## Point defects in crystals that contain gallium: distance to the site's neighbours and change in volume per atom

Consider 13 point defects in crystals that contain gallium. For each of them, distance to the site's neighbours and change in volume per atom were calculated with PBEsol, using VASP 6.6.1, and the results are collected in the table.

| crystal | crystal structure | defect | mean distance to neighbours (Å) | change in volume (%) |
|---|---|---|---|---|
| GaHO2 | Pmn2_1 | Ge-doped, cell of 32 atoms | 2.0582 | 2.4 |
| YAlGaN3 | Cc | 16.7% Sn | 2.0517 | 1.6 |
| GaSb | zinc blende | Br-doped, cell of 32 atoms | 2.7868 | 1.5 |
| GaAlAs2 | R3m | In-doped, cell of 28 atoms | 2.6004 | 1.5 |
| Ga3In3As4P2 | Pm | S-doped, cell of 24 atoms | 2.5745 | 1.3 |
| AlGaIn4P6 | P3m1 | Se-doped, cell of 36 atoms | 2.5987 | 1.1 |
| Ga2In2AsP3 | Pmm2 | 8.33% Ge | 2.4976 | 0.7 |
| AlGa2SbAs2 | Cm | 12.5% Ge | 2.4340 | 0.0 |
| AlGaSbAs | Pmm2 | 12.5% Se | 2.5763 | -0.6 |
| GaInSb2 | C2 | 16.7% Se | 2.6812 | -0.6 |
| AlGa3SbP3 | P3m1 | Zn-doped, cell of 32 atoms | 2.4156 | -0.9 |
| SrAl2Ga2 | C2/m | 25% La | 3.4095 | -1.1 |
| GaBP2 | P-4m2 | 25% Si | 2.2645 | -1.6 |

No clear connection between distance to the site's neighbours and change in volume per atom can be read from these values. For S-doped Ga3In3As4P2 the distance to the site's neighbours is 2.5745 Å, for AlGaSbAs with 12.5% Se it is 2.5763 Å, nearly equal. Their change in volume per atom, however, is 1.3 % and -0.6 % respectively. At the top of the range stands Ge-doped GaHO2, with a change in volume per atom of 2.4 %. At the bottom stands GaBP2 with 25% Si, with -1.6 %.